We calculated the band gap and volume per atom of 20 crystals that contain zirconium with r2SCAN+D3(BJ), using the unnamed code. The values are collected below.

<table>
<tr><th>crystal</th><th>structure</th><th>band gap (eV)</th><th>volume per atom (Å³)</th></tr>
<tr><td>YZrCl2</td><td>R3m</td><td>0.00</td><td>25.0</td></tr>
<tr><td>Zr2SiGe</td><td>Pmn2_1</td><td>0.00</td><td>17.9</td></tr>
<tr><td>ZrHf4Ta3Si8</td><td>Pmm2</td><td>0.00</td><td>16.8</td></tr>
<tr><td>ZrTe5</td><td>Cmcm</td><td>0.00</td><td>33.8</td></tr>
<tr><td>ZrHf3Te4Se3S</td><td>Cm</td><td>0.00</td><td>28.1</td></tr>
<tr><td>ZrWS4</td><td>P-3m1</td><td>0.00</td><td>20.0</td></tr>
<tr><td>ZrSe2</td><td>I4_1/amd</td><td>0.15</td><td>26.2</td></tr>
<tr><td>ZrTiSe2S2</td><td>P2_1/m</td><td>0.27</td><td>22.4</td></tr>
<tr><td>Zr3TiSe4S4</td><td>Cm</td><td>0.51</td><td>23.5</td></tr>
<tr><td>ZrSn2Se2S4</td><td>C2/m</td><td>0.54</td><td>24.3</td></tr>
<tr><td>ZrTiS6</td><td>Pm</td><td>0.88</td><td>19.7</td></tr>
<tr><td>ZrSe2</td><td>Pca2_1</td><td>0.88</td><td>23.0</td></tr>
<tr><td>Zr2SeS3</td><td>Cm</td><td>1.02</td><td>23.5</td></tr>
<tr><td>BaSrZrPdO6</td><td>F-43m</td><td>1.62</td><td>13.3</td></tr>
<tr><td>ZrSiO4</td><td>Cmmm</td><td>1.97</td><td>10.2</td></tr>
<tr><td>ZrHf2TiO8</td><td>C222</td><td>3.44</td><td>13.4</td></tr>
<tr><td>BaCaZr2O6</td><td>P4/mmm</td><td>3.83</td><td>14.3</td></tr>
<tr><td>ScZrTaO6</td><td>P4_2nm</td><td>3.85</td><td>12.1</td></tr>
<tr><td>ZrO2</td><td>R-3m</td><td>4.51</td><td>13.5</td></tr>
<tr><td>Zr3HfO8</td><td>P-4m2</td><td>4.71</td><td>11.1</td></tr>
</table>

Close in volume per atom (13.3 Å³ against 13.5 Å³), BaSrZrPdO6 and ZrO2 still differ clearly in band gap (1.62 eV against 4.51 eV). There is a general tendency for the band gap to be smaller in crystals where the volume per atom is larger. ZrSn2Se2S4 and Zr2SiGe break the pattern. ZrSn2Se2S4 has the larger volume per atom, 24.3 Å³ to 17.9 Å³, but its band gap is larger, 0.54 eV to 0.00 eV. Likewise, Zr2SeS3 has a larger volume per atom than ZrHf4Ta3Si8 (23.5 Å³ against 16.8 Å³) but a band gap that is larger (1.02 eV against 0.00 eV). Crystals that contain oxygen (7 of them) average 3.42 eV in band gap, compared with 0.33 eV for the remaining entries.

Whether all of these crystals can actually be made is not settled by calculations like these. Some exist only on paper.